All ionisation energy, electron affinity and minimum direct gap values in the following table come from PBEsol calculations in Quantum ESPRESSO. The table covers 14 films with (001) faces.

```
crystal         crystal structure                    film  ionisation energy (eV)  electron affinity (eV)  minimum direct gap (eV)
LiInSi2O6(001)               C2/c                   5.1 Å                   6.055                     4.7                    1.342
ScGaN2(001)                 Fd-3m                  10.9 Å                   4.282                     3.0                    1.579
ZrO2(001)                       –  8 Å, Zr at the surface                   5.189                     2.2                    3.070
Ba2ZrO4(001)               I4/mmm                  13.4 Å                   3.865                     0.9                    3.088
CaMoO4(001)                     –   8 Å, O at the surface                   7.445                     4.1                    3.349
HfTiO4(001)                  C2/m                  21.6 Å                   6.221                     3.5                    2.920
Si(001)                      C2/m        20.4 Å, H-capped                   4.633                     4.1                    0.724
AlN(001)                rock salt                  14.2 Å                   4.818                     1.4                    3.434
MgTa2O6(001)             P4_2/mnm                  13.8 Å                   7.440                     4.7                    2.698
TaAlO4(001)                  P2/c                   4.9 Å                   6.805                     4.1                    2.726
NaClO3(001)                P2_1/m                  12.4 Å                   6.740                     1.8                    4.996
BaS2(001)                    Cmcm                  15.0 Å                   3.811                     3.0                    1.542
LiCl(001)               rock salt                  10.3 Å                   7.069                     1.2                    5.964
ZnSiO3(001)                  C2/m                  22.1 Å                   7.658                     5.0                    2.691
```

No crystal in the table has an electron affinity above that of ZnSiO3(001) (5.0 eV) or below that of Ba2ZrO4(001) (0.9 eV). Crystals with a larger minimum direct gap mostly have a smaller electron affinity. Compare ZnSiO3(001) with Si(001): with minimum direct gap values of 2.691 eV and 0.724 eV, the minimum direct gap of ZnSiO3(001) is larger. Its electron affinity, however, is larger, at 5.0 eV against 4.1 eV. I also find an exception in CaMoO4(001) and ScGaN2(001). With a larger minimum direct gap than ScGaN2(001) (3.349 eV versus 1.579 eV), CaMoO4(001) still has a larger electron affinity, 4.1 eV versus 3.0 eV. A mean electron affinity of 4.6 eV holds for the 3 crystals that contain silicon, and one of 2.7 eV for all others.